For 9 films with (11-20) faces, the ionisation energy and electron affinity given here come from PBE0@PBE calculations run in GPAW 26.7.0. The crystal structures were relaxed beforehand with PBEsol.

| crystal | crystal structure | film | ionisation energy (eV) | electron affinity (eV) |
|---|---|---|---|---|
| AlP(11-20) | wurtzite | 5.8 Å | 6.62 | 3.93 |
| AlAs(11-20) | wurtzite | 10.0 Å | 6.22 | 3.37 |
| InBSbP(11-20) | P3m1 | 7.8 Å | 5.34 | 3.37 |
| Al2GaAs3(11-20) | P3m1 | 4.0 Å | 6.25 | 3.09 |
| MgZnO2(11-20) | R3m | 4.9 Å | 7.33 | 2.79 |
| AlGaB2N4(11-20) | P3m1 | 4.3 Å | 6.22 | 2.64 |
| BaHfS3(11-20) | P3m1 | 8.9 Å | 5.24 | 1.77 |
| BeO(11-20) | wurtzite | 8.1 Å | 9.06 | 0.73 |
| Ba2HF3(11-20) | R3m | 4.4 Å | 5.47 | 0.44 |

The ionisation energy and the electron affinity show no clear relation in this table. The ionisation energy ranges from 5.24 eV for BaHfS3(11-20) to 9.06 eV for BeO(11-20). A close ionisation energy, 5.34 eV against 5.24 eV, does not give InBSbP(11-20) and BaHfS3(11-20) a close electron affinity, which is 3.37 eV against 1.77 eV.